Computed Fermi velocity and formation energy for a set of crystals that contain gallium

Here we compare 10 crystals that contain gallium in terms of their Fermi velocity and formation energy. The values were computed with PBEsol, using VASP 6.6.1.

| crystal | mean Fermi velocity (×10⁵ m/s) | formation energy (eV/atom) |
|---|---|---|
| GaNiPd2 (Pmm2) | 2.72 | -0.3187 |
| ScCrGa2 (P4/mmm) | 3.19 | -0.2287 |
| Ca2GaSb (Amm2) | 3.47 | -0.7262 |
| GaSbAsP (R3m) | 4.16 | 0.0887 |
| GaCoAgAu (P4mm) | 4.76 | -0.0243 |
| GaAuAsP (Pmm2) | 6.92 | -0.0299 |
| AlGaCu (Pmmm) | 10.36 | -0.0098 |
| GaSb (I-4m2) | 12.24 | 0.0095 |
| GaSi (rock salt) | 13.67 | 0.2534 |
| AlGa (CsCl type) | 16.00 | 0.0719 |

- There is a general tendency for the formation energy to be higher where the Fermi velocity is higher.
- One exception is AlGaCu: its Fermi velocity of 10.36 ×10⁵ m/s is higher than that of GaSbAsP (4.16 ×10⁵ m/s), but its formation energy, -0.0098 eV/atom, is lower than the 0.0887 eV/atom of GaSbAsP.
- The formation energy is highest for GaSi (0.2534 eV/atom) and lowest for Ca2GaSb (-0.7262 eV/atom).